## Calculated minimum optical phonon frequency, band gap and formation energy for crystals of space group I-42m

For 15 crystals of space group I-42m, we calculated the minimum optical phonon frequency, band gap and formation energy with r2SCAN, using the unnamed code. The results are collected in the following table.

| crystal | min. optical phonon at Γ (cm⁻¹) | band gap (eV) | formation energy (eV/atom) |
|---|---|---|---|
| ScAl2BiO6 | −225 | 3.195 | −2.7941 |
| SrAl2SnO6 | −223 | 1.495 | −2.6833 |
| Na3PO4 | 130 | 4.541 | −2.3336 |
| BeCd3S4 | 63 | 2.147 | −0.9002 |
| ZrZnCu2Se4 | 53 | 0.999 | −0.7653 |
| TaCu3S4 | 68 | 0.753 | −0.6818 |
| ZnCu2PbS4 | 70 | 0.000 | −0.4941 |
| ZnGa2GeN4 | 181 | 2.093 | −0.4884 |
| Zn2AlAuTe4 | 34 | 1.239 | −0.4563 |
| Mn2GaAgTe4 | 38 | 0.354 | −0.4536 |
| CdAg2SiSe4 | 27 | 0.779 | −0.4378 |
| ZnCu2PbSe4 | 56 | 0.000 | −0.4122 |
| MgCu2GeTe4 | 50 | 0.362 | −0.3362 |
| Cu3SbSe4 | 60 | 0.000 | −0.2327 |
| CdCu2GeTe4 | 44 | 0.155 | −0.2284 |

Compare ZnCu2PbS4 and ZnGa2GeN4: with a formation energy of −0.4941 eV/atom and −0.4884 eV/atom, they are very close, yet the band gap is 0.000 eV for one and 2.093 eV for the other. The formation energy and the band gap tend to move in opposite directions: where the formation energy is higher, the band gap is usually smaller. An exception: CdAg2SiSe4 has a formation energy of −0.4378 eV/atom and ZnCu2PbS4 one of −0.4941 eV/atom, so the formation energy of CdAg2SiSe4 is higher. Even so, the band gap of CdAg2SiSe4 (0.779 eV) is larger than that of ZnCu2PbS4 (0.000 eV). Likewise, ZnGa2GeN4 does not follow the tendency when set beside ZrZnCu2Se4. Its formation energy (−0.4884 eV/atom) is higher than that of ZrZnCu2Se4 (−0.7653 eV/atom), while its band gap (2.093 eV) is larger than that of ZrZnCu2Se4 (0.999 eV). The 3 crystals that contain oxygen have a mean band gap of 3.077 eV, while the others average 0.740 eV. Look for negative entries among the phonon frequencies. Each one marks an imaginary frequency, which means the structure would not stay in this form. Bear in mind that some of these crystals exist only on paper, and calculations like these don't show which ones can be made.